**Computed shear modulus and elastic constant C13 for crystals that contain chromium**

Each row of the table is one of 11 crystals that contain chromium, and the columns give the shear modulus and elastic constant C13. These values were obtained by calculation with PET-OMat-S in UPET.

| crystal | structure | shear modulus (GPa) | C13 (GPa) |
|---|---|---|---|
| Li2CrF6 | P4_2/mnm | 23.1 | 27.33 |
| Cr4Sn2CN | P-3m1 | 49.7 | 70.21 |
| CrFe3 | R-3m | 66.2 | 4.43 |
| ZnCr4Ga | P4/nmm | 71.2 | 43.48 |
| Ta3V2CrC6 | P-6 | 103.5 | 160.33 |
| HfNbCrN3 | P3m1 | 109.8 | 151.57 |
| Cr4N3 | I4/mmm | 113.6 | 33.14 |
| CrCoO3 | R32 | 117.8 | 138.71 |
| ZrCrN2 | P-3m1 | 121.2 | 149.53 |
| Nb2CrWN2 | P4mm | 139.9 | 163.35 |
| Ti2CrMo5N8 | P3m1 | 185.3 | 185.60 |

In this table, elastic constant C13 and shear modulus tend to move in the same direction, with a higher elastic constant C13 in most cases pairing with a higher shear modulus. The trend breaks for Ta3V2CrC6 and CrCoO3: Ta3V2CrC6 has a higher elastic constant C13 (160.33 GPa, against 138.71 GPa for CrCoO3), but the shear modulus of Ta3V2CrC6 is lower, at 103.5 GPa against 117.8 GPa. Cr4Sn2CN and Cr4N3 break the trend as well: Cr4Sn2CN has the higher elastic constant C13 (70.21 GPa against 33.14 GPa), yet its shear modulus of 49.7 GPa is lower than the 113.6 GPa of Cr4N3. For elastic constant C13, the table runs from 4.43 GPa for CrFe3 up to 185.60 GPa for Ti2CrMo5N8.